This entry covers 6 crystals that contain palladium. Their minimum direct gap and volume per atom were calculated with rev-vdW-DF2, using Quantum ESPRESSO. Mean atomic masses are taken from the formulas.

```
crystal           minimum direct gap (eV)  mean atomic mass (u)  volume per atom (Å³)
PdO2 (CdI2 type)                    1.318                    46                 11.50
PdGeO3 (C2/m)                       0.823                    45                 12.50
PdSe2O5 (C2/c)                      0.865                    43                 14.68
PdGeS3 (C2/m)                       1.304                    55                 21.50
PdPtSe4 (P2_1/c)                    0.443                   103                 22.40
PdBrCl (Cc)                         1.034                    74                 25.37
```

- A larger volume per atom usually goes with a higher mean atomic mass here. This is a tendency, not a strict rule.
- PdSe2O5 has a larger volume per atom than PdO2, at 14.68 Å³ against 11.50 Å³. Yet its mean atomic mass is lower, at 43 u against 46 u.
- PdBrCl has the largest volume per atom in the table, at 25.37 Å³. PdO2 has the smallest, at 11.50 Å³.